Single layers compared by ionisation energy and minimum direct gap

Values for ionisation energy and minimum direct gap of 6 single layers come from HSE03 calculations run in VASP. Relaxation was done separately, with r2SCAN.

| crystal | ionisation energy (eV) | minimum direct gap (eV) |
|---|---|---|
| PbO | 5.3 | 3.540 |
| PtSnSe2S2 | 6.5 | 2.137 |
| SnSeS | 6.6 | 1.730 |
| ZrSeS | 6.4 | 1.433 |
| Hf2Se3S | 6.1 | 1.317 |
| GeSeS | 6.2 | 0.844 |

The minimum direct gap says little about the ionisation energy here. The largest minimum direct gap belongs to PbO (3.540 eV) and the smallest to GeSeS (0.844 eV).